The following table gives 6 point defects in crystals that contain carbon together with their maximum gap near the Fermi level, outward shift of the neighbours and maximum shift of a host atom, as obtained from PBE calculations run in the unnamed code.

```json
[
  {"crystal": "Si4SnC5", "crystal structure": "R3m", "defect": "C vacancy (site 2 of 5), cell of 29 atoms", "max. gap near the Fermi level (eV)": 0.2, "mean outward shift of neighbours (Å)": -0.014, "max. shift of a host atom (Å)": 0.174},
  {"crystal": "Si5GeC4", "crystal structure": "I-4", "defect": "Ge-on-Si antisite (4-fold site), cell of 40 atoms", "max. gap near the Fermi level (eV)": 0.9, "mean outward shift of neighbours (Å)": 0.083, "max. shift of a host atom (Å)": 0.083},
  {"crystal": "Cd2AgCCl", "crystal structure": "P4mm", "defect": "Cd vacancy, cell of 29 atoms", "max. gap near the Fermi level (eV)": 0.4, "mean outward shift of neighbours (Å)": 0.307, "max. shift of a host atom (Å)": 0.758},
  {"crystal": "Si7SnC8", "crystal structure": "Pm", "defect": "Si-on-C antisite (site 3 of 8), cell of 32 atoms", "max. gap near the Fermi level (eV)": 0.8, "mean outward shift of neighbours (Å)": 0.214, "max. shift of a host atom (Å)": 0.277},
  {"crystal": "ScAl3C3", "crystal structure": "P6_3/mmc", "defect": "C vacancy (3-fold site), cell of 55 atoms", "max. gap near the Fermi level (eV)": 0.4, "mean outward shift of neighbours (Å)": 0.101, "max. shift of a host atom (Å)": 0.224},
  {"crystal": "SiC", "crystal structure": "zinc blende", "defect": "Si vacancy, cell of 53 atoms", "max. gap near the Fermi level (eV)": 0.6, "mean outward shift of neighbours (Å)": 0.188, "max. shift of a host atom (Å)": 0.188}
]
```

The maximum shift of a host atom is largest for the Cd vacancy in Cd2AgCCl (0.758 Å) and smallest for the Ge-on-Si antisite in Si5GeC4 (0.083 Å). As a rule, though not without exceptions, the crystals whose outward shift of the neighbours is larger also have a larger maximum shift of a host atom. One exception is worth pointing out: the Ge-on-Si antisite in Si5GeC4 has a larger outward shift of the neighbours than the C vacancy in Si4SnC5 (0.083 Å against -0.014 Å), but its maximum shift of a host atom is smaller, 0.083 Å compared with 0.174 Å.